Crystals of four elements: minimum optical phonon frequency and shear modulus

In the table, 9 crystals of four elements are given with their minimum optical phonon frequency and shear modulus, which were obtained from PET-OMAD-S calculations in UPET.

```
crystal,structure,min. optical phonon at Γ (cm⁻¹),shear modulus (GPa)
Zr3HfC2N2,Cm,142.53,154.35
YSc3InN5,Cm,114.52,119.41
TiNbAlC,P-6m2,84.60,105.21
Zr2TiTaSi8,Amm2,127.16,91.76
Al2Ga3Sb4As,R3m,33.37,27.98
BeCd2HgS4,Pm,30.32,22.08
Mg2Zn3Hg3S8,P3m1,18.19,19.12
Ba2CuClO2,R-3m,41.56,13.50
Mg2PbSe2S,Cmc2_1,34.85,6.51
```

A tendency can be seen for the minimum optical phonon frequency to be higher in crystals whose shear modulus is higher. This does not hold for every pair. Al2Ga3Sb4As has a higher shear modulus than Ba2CuClO2 (27.98 GPa against 13.50 GPa), but a lower minimum optical phonon frequency (33.37 cm⁻¹ against 41.56 cm⁻¹).